### Crystals that contain silicon: formation energy, mean nearest-neighbour distance and minimum direct gap

For 12 crystals that contain silicon, formation energy, mean nearest-neighbour distance and minimum direct gap were computed at the WC level using SIESTA and are summarized in the table. The mean atomic masses listed are formula-based values, not calculation results.

| crystal | formation energy (eV/atom) | mean nearest-neighbour distance (Å) | mean atomic mass (u) | minimum direct gap (eV) |
|---|---|---|---|---|
| Zr2SiGeO8 (I-4) | -2.928 | 1.80 | 34.3 | 4.04 |
| Si7Ge (R-3m) | 0.007 | 2.37 | 33.7 | 0.99 |
| TiSiO4 (I-4m2) | -3.053 | 1.80 | 23.3 | 2.39 |
| Si7Ge (P3m1) | 0.018 | 2.37 | 33.7 | 0.77 |
| Ge2SiN4 (R3m) | -0.547 | 1.88 | 32.8 | 1.74 |
| Zr2HfSiO8 (Cm) | -3.271 | 1.92 | 43.1 | 3.56 |
| HfSi2GeO8 (I-4m2) | -2.621 | 1.71 | 36.3 | 1.28 |
| ZnCdSiO4 (Imma) | -1.786 | 1.90 | 38.6 | 1.11 |
| Mg2SiGeO6 (C2/m) | -2.381 | 1.89 | 24.5 | 3.23 |
| SiC (wurtzite) | -0.254 | 1.89 | 20.0 | 3.83 |
| SiGe (wurtzite) | 0.035 | 2.41 | 50.4 | 0.42 |
| ZnSiO3 (C2/m) | -2.281 | 1.77 | 28.3 | 2.98 |

A higher formation energy is mostly accompanied by a smaller minimum direct gap. SiC deviates from this trend: its formation energy (-0.254 eV/atom) exceeds that of HfSi2GeO8 (-2.621 eV/atom), yet its minimum direct gap (3.83 eV) is larger than that of HfSi2GeO8 (1.28 eV). The highest formation energy is found for SiGe, the lowest formation energy for Zr2HfSiO8. Averaged over the 7 crystals that contain oxygen, the formation energy is -2.617 eV/atom. The other crystals average -0.148 eV/atom.

The synthesisability of these crystals is outside the scope of such calculations. Some have not been prepared and are known only theoretically.